The table below lists the band gaps of 19 crystals of four elements, calculated with PBEsol in Quantum ESPRESSO. We did not relax the structures with the same method: that step was done with PBE. The column with the mean atomic mass needs no calculation, since the formula fixes it.

| crystal | structure | band gap (eV) | mean atomic mass (u) |
|---|---|---|---|
| Sc2GaBN4 | Pm | 1.79 | 28.31 |
| Sc2AlGaN4 | R3m | 0.68 | 30.33 |
| Al3GaIn2N6 | Cm | 1.44 | 38.70 |
| MgZn2CdO4 | P3m1 | 0.37 | 41.43 |
| Al2Ga2AsP3 | Amm2 | 1.28 | 45.16 |
| SrTi2PbO6 | P4mm | 1.78 | 48.65 |
| NaLiTa2O6 | Cmmm | 2.28 | 48.78 |
| MgZnSeS | P3m1 | 1.53 | 50.18 |
| ZrHfTi2S8 | Amm2 | 0.15 | 51.83 |
| ScTaSn2O6 | Pmm2 | 1.58 | 55.93 |
| TaNbVN3 | P-6 | 0.00 | 61.14 |
| Li2ScVRh4 | R-3m | 0.00 | 65.18 |
| MoSn3TeS7 | R3m | 0.00 | 67.01 |
| VWSi2Ge2 | Cmmm | 0.00 | 72.70 |
| HfTiPb2O6 | P4mm | 1.72 | 73.68 |
| NbWSi2Ge2 | Cmmm | 0.00 | 79.70 |
| Hf2TiVSe8 | Pm | 0.00 | 90.63 |
| CdNiAu3Se4 | P-43m | 0.00 | 119.77 |
| MnCoPd3Pt3 | Pmm2 | 0.00 | 127.30 |

VWSi2Ge2 and HfTiPb2O6 have nearly the same mean atomic mass (72.70 u and 73.68 u), but clearly different band gap: 0.00 eV against 1.72 eV. In most cases, the crystal with the higher mean atomic mass has the smaller band gap. Compare HfTiPb2O6 and MgZn2CdO4: HfTiPb2O6 has a higher mean atomic mass, 73.68 u against 41.43 u, and still its band gap of 1.72 eV is larger than the 0.37 eV of MgZn2CdO4. The 5 crystals that contain oxygen have a mean band gap of 1.55 eV, the others one of 0.49 eV.